**A table of density of states near the Fermi level and density for crystals that contain tin**

Here we look at 10 crystals that contain tin. Their density of states near the Fermi level and density, given in the table, come from calculations with BEEF-vdW carried out in VASP 6.6.1.

| crystal | DOS within 0.2 eV of the Fermi level (states/eV per atom) | density (g/cm³) |
|---|---|---|
| Cu2HgSnTeSeS2 (Cm) | 0.1 | 5.77 |
| BaAl2SnO6 (P4/mmm) | 0.3 | 6.03 |
| RhSn (P2_13) | 0.3 | 10.30 |
| AlCu2Sn3 (Fmm2) | 0.4 | 6.97 |
| CuPd2Sn (Heusler) | 0.4 | 10.10 |
| Pd3Sn (Fm-3m) | 0.4 | 10.76 |
| Ni3Sn (P6_3/mmc) | 0.6 | 9.28 |
| RuSn2 (I4/mcm) | 0.7 | 9.22 |
| Fe2CoSn (F-43m) | 0.8 | 8.87 |
| Ti3Sn (Cu3Au type) | 1.5 | 6.02 |

The density of states near the Fermi level does not follow the density in any obvious way here. Compare BaAl2SnO6 and Ti3Sn. Their density is almost equal (6.03 g/cm³ and 6.02 g/cm³), while the density of states near the Fermi level is 0.3 states/eV per atom for the first and 1.5 states/eV per atom for the second.

The density of states near the Fermi level is highest for Ti3Sn, at 1.5 states/eV per atom, and lowest for Cu2HgSnTeSeS2, at 0.1 states/eV per atom. The 3 crystals that contain copper have a mean density of states near the Fermi level of 0.3 states/eV per atom, while the others average 0.7 states/eV per atom.